Using MACE at the MACE-MPA-0 level, we calculated the formation energy and density of 7 crystals of space group R-3m. The results are tabulated below.

```
crystal,formation energy (eV/atom),density (g/cm³)
Ni3Pd4,0.06,10.445
AgSbS2,-0.15,5.586
TiTaSi2,-0.30,7.250
TiVN2,-1.41,5.870
Cs4NbBiBr12,-1.48,3.960
RbLi6BiO6,-1.79,4.465
Ti3NO3,-2.55,4.429
```

The highest density in the table belongs to Ni3Pd4, at 10.445 g/cm³, and the lowest to Cs4NbBiBr12, at 3.960 g/cm³. There is a broad tendency for a higher formation energy to go with a higher density. AgSbS2 and TiTaSi2 go against this tendency. AgSbS2 has the higher formation energy (−0.15 eV/atom against −0.30 eV/atom), yet its density is lower (5.586 g/cm³ against 7.250 g/cm³).